Computed densities of states near the Fermi level of crystals of two elements

The table below covers 9 crystals of two elements. Its columns give the densities of states near the Fermi level. None of these values was measured. They come from PBE calculations in FLEUR. We did not relax the structures with the same method. That step was done with LDA. The mean atomic mass is listed for comparison. It is worked out from the formula alone.

| crystal | structure | mean atomic mass (u) | DOS within 0.2 eV of the Fermi level (states/eV per atom) |
|---|---|---|---|
| LiAg2 | P2/m | 74.23 | 0.25 |
| NiSi2 | fluorite | 38.29 | 0.29 |
| ZnAu | R-3m | 131.18 | 0.30 |
| PtSn4 | Ccce | 133.98 | 0.30 |
| Nb4N3 | I4/mmm | 59.09 | 0.39 |
| TiN | rock salt | 30.94 | 0.40 |
| Ta3Nb2 | C2/m | 145.73 | 1.31 |
| NbCo2 | cubic Laves | 70.26 | 1.49 |
| V2Co | antifluorite | 53.61 | 1.66 |

V2Co has the highest density of states near the Fermi level in the table, at 1.66 states/eV per atom. LiAg2 has the lowest density of states near the Fermi level, at 0.25 states/eV per atom. Knowing the mean atomic mass of a crystal in this table does not tell you much about its density of states near the Fermi level. The 3 crystals that contain niobium have a mean density of states near the Fermi level of 1.06 states/eV per atom. For the others the mean is 0.53 states/eV per atom.